Work function and maximum atomic spin moment for a set of films that contain nickel

Here we collect calculated work function and maximum atomic spin moment for 12 films that contain nickel. The calculations used r2SCAN+rVV10 and were run in VASP. Structural relaxation was done beforehand with PBEsol.

```
crystal         crystal structure                     film  work function (eV)  max. spin moment of an atom (μB)
MnNi2Sb(110)              Heusler                    4.2 Å               4.379                               4.1
MnNi2Sn(110)              Heusler                    6.3 Å               4.653                               4.0
MnFeCoNi(110)                Pmm2                    4.0 Å               4.526                               3.9
MnFeNi(110)                  I4mm                    3.4 Å               4.446                               3.9
FeNi(110)                  P4/mmm                    5.2 Å               4.723                               3.2
Fe3NiPd(001)                    –  13 Å, Pd at the surface               4.537                               3.0
Fe3NiPt(001)                    –  13 Å, Pt at the surface               4.964                               3.0
Fe3CoNi(001)                    –  13 Å, Co at the surface               4.162                               2.8
CoNi(11-20)                  R-3m                    7.3 Å               4.387                               2.0
VNi2RuSi4(110)                  –    8 Å, V at the surface               4.529                               1.7
Ni2Cu3(100)                  C2/m                    3.6 Å               4.777                               0.7
TiNi2W(110)                P4/mmm                    3.7 Å               4.166                               0.0
```

Of all the crystals listed, MnNi2Sb(110) has the largest maximum atomic spin moment, at 4.1 μB. The smallest value belongs to TiNi2W(110), at 0.0 μB. For this set of crystals, the work function does not follow the maximum atomic spin moment in any obvious way.